Calculation of shear modulus and elastic constant C12 for crystals that contain yttrium

Below, 13 crystals that contain yttrium are listed together with their shear modulus and elastic constant C12, which were obtained from optB88-vdW calculations in CP2K.

| crystal | structure | shear modulus (GPa) | C12 (GPa) |
|---|---|---|---|
| Y2Ge2Te5 | P-3m1 | 19.2 | 17.6 |
| YScAlN3 | P3m1 | 108.0 | 128.8 |
| YH2 | fluorite | 55.4 | 66.7 |
| YS | rock salt | 45.9 | 24.6 |
| YPb3 | Cu3Au type | 6.8 | 44.5 |
| YIn | CsCl type | 19.8 | 55.9 |
| YAg | CsCl type | 29.3 | 56.5 |
| YAlInN3 | P3m1 | 71.9 | 147.6 |
| YCd | CsCl type | 27.0 | 51.5 |
| YAl | CsCl type | 32.5 | 55.6 |
| YZn | CsCl type | 32.4 | 47.3 |
| YGaN2 | P-4m2 | 33.0 | 63.5 |
| YIn3 | Cu3Au type | 23.7 | 40.5 |

Of all entries, YAlInN3 has the highest elastic constant C12, at 147.6 GPa, while Y2Ge2Te5 has the lowest, at 17.6 GPa. Crystals with a higher shear modulus tend to have a higher elastic constant C12 as well. Against the trend, a higher shear modulus is found for YS than for YIn (45.9 GPa and 19.8 GPa), whereas the elastic constant C12 of YS is lower: 24.6 GPa, compared with 55.9 GPa.